**Summary of electron affinity, minimum direct gap and ionisation energy for films with (10-10) faces**

The table below gives the calculated electron affinity, minimum direct gap and ionisation energy of 7 films with (10-10) faces, obtained with HSE06@PBE in GPAW. The crystal structures had been relaxed beforehand with PBEsol.

| crystal | crystal structure | film | electron affinity (eV) | minimum direct gap (eV) | ionisation energy (eV) |
|---|---|---|---|---|---|
| K2GeF6(10-10) | P-3m1 | 14.6 Å | 0.9 | 8.34 | 9.20 |
| Li3N(10-10) | P6/mmm | 15.6 Å | 1.7 | 2.10 | 3.61 |
| BaCa2F6(10-10) | P-3m1 | 3.5 Å | 1.8 | 7.93 | 9.67 |
| NaLi2H3(10-10) | P-3m1 | 5.3 Å | 1.8 | 4.07 | 5.40 |
| BN(10-10) | wurtzite | 8.8 Å | 2.0 | 6.22 | 7.21 |
| BaNaBi(10-10) | P-62m | 7.4 Å | 2.4 | 0.72 | 3.13 |
| MgTe(10-10) | wurtzite | 4.0 Å | 2.7 | 3.63 | 6.30 |

In most cases a crystal with a larger minimum direct gap also has a higher ionisation energy. Not every pair fits. K2GeF6(10-10) has a minimum direct gap of 8.34 eV and BaCa2F6(10-10) one of 7.93 eV, yet the ionisation energy of K2GeF6(10-10) (9.20 eV) is lower than that of BaCa2F6(10-10) (9.67 eV).